We used UPET 0.3.1 with PET-OMat-S to calculate the mean nearest-neighbour distance, maximum zone-centre phonon frequency without LO shift, minimum optical phonon frequency and density of 8 crystals that contain oxygen. The table shows the values.

```
crystal    structure  mean nearest-neighbour distance (Å)  max. phonon at Γ, no LO shift (cm⁻¹)  min. optical phonon at Γ (cm⁻¹)  density (g/cm³)
SrVZnO4         I4mm                               1.9198                                870.67                             -105            4.888
WSnO5           Amm2                               1.9248                                862.93                               27            6.230
GaInCu2O4      P-3m1                               1.9210                                689.57                               36            6.084
Li2CuO2         Immm                               1.9547                                612.55                              231            3.619
Ba6Pd5O15        R32                               2.1795                                565.28                             -127            6.389
NaAgO2          C2/m                               2.1302                                554.34                              117            4.939
MgZn3O4         Pmm2                               1.9960                                531.74                               96            4.780
PtSO          P4/nmm                               2.2960                                388.93                             -335           10.452
```

In general, a higher minimum optical phonon frequency goes with a lower density, with some exceptions. An exception is GaInCu2O4. Its minimum optical phonon frequency is higher than that of SrVZnO4 (36 cm⁻¹ against -105 cm⁻¹), but its density is higher: 6.084 g/cm³ against 4.888 g/cm³.

The table lists imaginary frequencies as negative numbers. Where one appears, the structure is unstable as given.